### Substitution energy and maximum gap near the Fermi level of lead-doped crystals

For 12 lead-doped crystals I calculated the substitution energy and maximum gap near the Fermi level with PBEsol, using GPAW 26.7.0, and collected the results below.

| crystal | crystal structure | defect | substitution energy (eV) | max. gap near the Fermi level (eV) |
|---|---|---|---|---|
| LiH | R-3m | Pb-doped, −2.4% biaxial strain in the (111) plane, cell of 32 atoms | 4.7 | 0.2 |
| Sr2HfSnO6 | I4/m | Pb-doped, cell of 40 atoms | 3.0 | 3.0 |
| ScInN2 | R-3m | Pb-doped, −2% biaxial strain in the (0001) plane, cell of 28 atoms | 2.7 | 0.8 |
| InAlN2 | I-42d | Pb-doped, +1.2% biaxial strain in the (001) plane, cell of 32 atoms | 2.1 | 0.9 |
| Li3Sb | P6_3/mmc | Pb-doped, cell of 24 atoms | 1.9 | 0.6 |
| GaInSeS | – | Pb-doped, sheet, cell of 36 atoms | 1.4 | 1.1 |
| BiVO4 | I4_1/a | Pb-doped, cell of 24 atoms | 1.3 | 1.6 |
| AlGaIn2S6 | R3 | Pb-doped, cell of 30 atoms | 1.3 | 0.3 |
| SiGe | P-3m1 | Pb-doped, cell of 32 atoms | 1.2 | 0.3 |
| Ag2BrCl | R-3m | Pb-doped, cell of 28 atoms | 0.0 | 1.0 |
| Au3AsS3 | R3c | Pb-doped, cell of 28 atoms | -0.1 | 0.9 |
| GeSe | – | Pb-doped, sheet, cell of 32 atoms | -0.3 | 0.9 |

There is no clear trend linking maximum gap near the Fermi level to substitution energy among these crystals. The largest maximum gap near the Fermi level belongs to Pb-doped Sr2HfSnO6 (3.0 eV), the smallest to Pb-doped LiH (0.2 eV).

Defect energies are given for neutral defects, with atoms exchanged with the pure elements.